# Calculated longitudinal speed of sound and elastic constant C12 of crystals of space group Fd-3m

The table below lists the longitudinal speed of sound and elastic constant C12 of 10 crystals of space group Fd-3m, as calculated with SevenNet-l3i5 in SevenNet 0.13.0.

| crystal | longitudinal speed of sound (km/s) | C12 (GPa) |
|---|---|---|
| SnTe2 | 2.08 | 14.45 |
| SnSe2 | 2.91 | 21.09 |
| SnS2 | 3.90 | 27.51 |
| SnO2 | 5.18 | 60.94 |
| Sc2Hf2O7 | 6.33 | 87.37 |
| Lu2Mn2O7 | 6.38 | 120.99 |
| La2Mn2O7 | 6.68 | 127.51 |
| Sc2Sn2O7 | 7.13 | 86.73 |
| Sc2Zr2O7 | 7.37 | 83.49 |
| Sc2Ti2O7 | 8.73 | 111.53 |

With 127.51 GPa, La2Mn2O7 shows the highest elastic constant C12 of the set, while SnTe2, with 14.45 GPa, shows the lowest. For most pairs of crystals in the table, the one with the higher elastic constant C12 also has the higher longitudinal speed of sound. Lu2Mn2O7 and Sc2Zr2O7 illustrate that the relation is not strict: Lu2Mn2O7 has the higher elastic constant C12 of the two (120.99 GPa against 83.49 GPa), yet the lower longitudinal speed of sound (6.38 km/s against 7.37 km/s).